### Computed change in volume per atom and distance to the site's neighbours of lead-doped crystals

The change in volume per atom and distance to the site's neighbours shown here were obtained from PBE calculations in GPAW 26.7.0 for 7 lead-doped crystals.

```
crystal        crystal structure                                                               defect  change in volume (%)  mean distance to neighbours (Å)
Ta3Ga2                    P4/mbm                                           Pb-doped, cell of 30 atoms                  1.99                            2.811
GaSb                 zinc blende                                           Pb-doped, cell of 32 atoms                  2.57                            2.947
In2S3                       R-3c                                           Pb-doped, cell of 30 atoms                  1.88                            2.819
GaAs                 zinc blende                                           Pb-doped, cell of 32 atoms                  3.04                            2.758
Al2GaInSb2As2                 Pm  Pb-doped, +1.2% biaxial strain in the (001) plane, cell of 32 atoms                  0.76                            2.886
GaInAs2                      R3m                                           Pb-doped, cell of 28 atoms                  2.90                            2.818
GaAlAs2                       Cm                                           Pb-doped, cell of 24 atoms                  3.91                            2.751
```

The distance to the site's neighbours ranged from 2.751 Å for Pb-doped GaAlAs2 to 2.947 Å for Pb-doped GaSb. Crystals with a larger distance to the site's neighbours tended to have a smaller change in volume per atom. The trend was broken by Pb-doped GaSb and Pb-doped In2S3: although the distance to the site's neighbours of Pb-doped GaSb (2.947 Å) was larger than that of Pb-doped In2S3 (2.819 Å), its change in volume per atom (2.57 %) was larger than that of Pb-doped In2S3 (1.88 %).